### Bulk modulus, elastic constant C44 and mean nearest-neighbour distance of crystals of three elements

We look at 15 crystals of three elements. The table gives their bulk modulus, elastic constant C44 and mean nearest-neighbour distance. The values were calculated in LAMMPS 22 Jul 2025 with EAM.

```
crystal,bulk modulus (GPa),C44 (GPa),mean nearest-neighbour distance (Å)
TiAl2Ag (R3m),83.0,20,2.88
Au6PdPt (P4/mmm),175.0,48,2.84
FePd4Pt3 (I4/mmm),254.7,96,2.71
NiCu2Ag (P4/mmm),112.0,47,2.65
Ni3Pd2Pt3 (P4mm),208.2,88,2.61
Co6PdPt (P4/mmm),186.2,90,2.56
Co9PdPt2 (P4/mmm),188.4,89,2.56
Ni4PdPt2 (R3m),170.8,54,2.56
FeNi3Pd2 (P4mm),151.8,87,2.55
AlNiCu3 (R3m),85.3,21,2.55
FeNi3Pt4 (P4mm),214.5,93,2.54
CoNi2Pd (R3m),161.0,54,2.51
TiCo4W (P-6m2),189.6,52,2.50
CoNi2Cu (R3m),162.0,64,2.49
FeNi2Pt (F-43m),200.6,115,2.47
```

Crystals with a higher bulk modulus mostly have a higher elastic constant C44 as well. Compare Au6PdPt and FeNi3Pd2. The bulk modulus is higher for Au6PdPt, 175.0 GPa against 151.8 GPa. Still, the elastic constant C44 of Au6PdPt is lower, 48 GPa against 87 GPa. Of all the crystals, FePd4Pt3 has the highest bulk modulus. It is 254.7 GPa. At the other end stands TiAl2Ag, with 83.0 GPa. The mean bulk modulus is 199.8 GPa for the 8 crystals that contain platinum. For the others it is 135.0 GPa.